**The formation energy, mean nearest-neighbour distance and density of crystals of space group Pmm2**

This table covers 8 crystals of space group Pmm2. Its columns show the formation energy, mean nearest-neighbour distance and density. Each value is the result of a calculation with rSCAN, done in VASP 6.6.1.

```json
[
  {"crystal": "Ag3Pd3Sn2", "formation energy (eV/atom)": -0.23, "mean nearest-neighbour distance (Å)": 2.82, "density (g/cm³)": 10.606},
  {"crystal": "Si3GeSn4", "formation energy (eV/atom)": 0.14, "mean nearest-neighbour distance (Å)": 2.58, "density (g/cm³)": 4.754},
  {"crystal": "AlGaBiP", "formation energy (eV/atom)": -0.19, "mean nearest-neighbour distance (Å)": 2.50, "density (g/cm³)": 5.425},
  {"crystal": "ZrTi2VSi8", "formation energy (eV/atom)": -0.49, "mean nearest-neighbour distance (Å)": 2.50, "density (g/cm³)": 4.417},
  {"crystal": "PtIrSi2", "formation energy (eV/atom)": -0.55, "mean nearest-neighbour distance (Å)": 2.43, "density (g/cm³)": 13.104},
  {"crystal": "GeSnPb3C3", "formation energy (eV/atom)": 1.08, "mean nearest-neighbour distance (Å)": 2.33, "density (g/cm³)": 8.438},
  {"crystal": "Nb3GeSnC3", "formation energy (eV/atom)": 0.37, "mean nearest-neighbour distance (Å)": 2.16, "density (g/cm³)": 6.202},
  {"crystal": "HfTiPb2O6", "formation energy (eV/atom)": -2.74, "mean nearest-neighbour distance (Å)": 2.04, "density (g/cm³)": 9.154}
]
```

Ag3Pd3Sn2 has the largest mean nearest-neighbour distance in the table, at 2.82 Å. HfTiPb2O6 has the smallest, at 2.04 Å. The mean nearest-neighbour distance and the density show no clear link in this table.